For 8 crystals that contain molybdenum, we calculated the density of states near the Fermi level, volume per atom and density with PBEsol, using VASP. The results are collected in the table.

| crystal | structure | DOS within 0.2 eV of the Fermi level (states/eV per atom) | volume per atom (Å³) | density (g/cm³) |
|---|---|---|---|---|
| Au4Mo | I4/m | 1.1 | 16.56 | 17.72 |
| Hf3MoN2 | Amm2 | 0.5 | 14.16 | 12.89 |
| TaNbMo2 | Cmm2 | 0.6 | 16.37 | 11.81 |
| NbMoCN | C2 | 0.2 | 10.44 | 8.54 |
| NbMoCN | R3m | 0.4 | 10.59 | 8.43 |
| AlGaMo4C2 | P-6m2 | 0.5 | 13.03 | 8.04 |
| VMo2N3 | P-6 | 0.8 | 10.05 | 7.85 |
| NbMoB4 | Pmmm | 0.4 | 8.86 | 7.25 |

The density ranges from 7.25 g/cm³ for NbMoB4 to 17.72 g/cm³ for Au4Mo. On the whole, the density rises with the volume per atom: where the volume per atom is larger, the density is mostly higher too. One exception is AlGaMo4C2, whose volume per atom of 13.03 Å³ is larger than the 10.44 Å³ of NbMoCN (C2), whilst its density, 8.04 g/cm³, is lower than 8.54 g/cm³. Recall that density is mean atomic mass over volume per atom. If the mass is given in u and the volume in Å³, a factor of 1.6605 converts the result to g/cm³. Compare Au4Mo and TaNbMo2. Their volume per atom is almost equal, at 16.56 Å³ and 16.37 Å³, while the density is 17.72 g/cm³ for Au4Mo and 11.81 g/cm³ for TaNbMo2.